Effective electron mass and density in crystals that contain zinc

For 7 crystals that contain zinc I computed the effective electron mass and density using PBEsol+D3 as implemented in GPAW 26.7.0. The values are collected below. Mean atomic masses follow from the formulas and are given here only for comparison.

| crystal | electron mass (mₑ) | density (g/cm³) | mean atomic mass (u) |
|---|---|---|---|
| ZnAl2S4 (spinel) | 0.405 | 3.38 | 35.37 |
| ZnGeN2 (R-3m) | 0.414 | 7.38 | 41.51 |
| Mg3ZnSe4 (P-43m) | 0.167 | 3.85 | 56.77 |
| CdZnS2 (P3m1) | 0.149 | 4.73 | 60.48 |
| CsZnCl3 (cubic perovskite) | 0.213 | 4.20 | 60.93 |
| ZnCdSe2 (P3m1) | 0.077 | 5.73 | 83.93 |
| ZnCdTe2 (P3m1) | 0.083 | 6.02 | 108.25 |

Of all entries, ZnGeN2 comes out with the largest effective electron mass (0.414 mₑ), while ZnCdSe2 has the smallest (0.077 mₑ). There is a tendency for the effective electron mass to be smaller in crystals whose mean atomic mass is higher, but it does not hold for every pair. Compare ZnGeN2 with ZnAl2S4: the first has the higher mean atomic mass (41.51 u against 35.37 u) and still the larger effective electron mass (0.414 mₑ against 0.405 mₑ). The 3 crystals that contain cadmium have a mean effective electron mass of 0.103 mₑ, the others one of 0.300 mₑ.